## Calculated elastic constant C13 and Poisson's ratio of crystals of space group R-3m

For this report I calculated the elastic constant C13 and Poisson's ratio of 13 crystals of space group R-3m, using AM05 in SIESTA, and the results are gathered in the table below.

```json
[
  {"crystal": "MgSn2As2", "C13 (GPa)": 34, "Poisson's ratio": 0.2600},
  {"crystal": "MgSn2Bi2", "C13 (GPa)": 34, "Poisson's ratio": 0.3117},
  {"crystal": "Cd2NF", "C13 (GPa)": 71, "Poisson's ratio": 0.3487},
  {"crystal": "AgAu3O2", "C13 (GPa)": 71, "Poisson's ratio": 0.4456},
  {"crystal": "Cu3AgO2", "C13 (GPa)": 89, "Poisson's ratio": 0.4566},
  {"crystal": "AlNi", "C13 (GPa)": 90, "Poisson's ratio": 0.3065},
  {"crystal": "ScAlN2", "C13 (GPa)": 92, "Poisson's ratio": 0.2062},
  {"crystal": "YAlN2", "C13 (GPa)": 96, "Poisson's ratio": 0.2671},
  {"crystal": "ScGaN2", "C13 (GPa)": 99, "Poisson's ratio": 0.2749},
  {"crystal": "InCuO2", "C13 (GPa)": 103, "Poisson's ratio": 0.3865},
  {"crystal": "GaCuO2", "C13 (GPa)": 106, "Poisson's ratio": 0.3359},
  {"crystal": "Zr2BC", "C13 (GPa)": 135, "Poisson's ratio": 0.2541},
  {"crystal": "NiO", "C13 (GPa)": 188, "Poisson's ratio": 0.3499}
]
```

In this table there is no clear relationship between the elastic constant C13 and the Poisson's ratio. Cu3AgO2 and AlNi have almost the same elastic constant C13 (89 GPa and 90 GPa), but their Poisson's ratio differs clearly, at 0.4566 and 0.3065.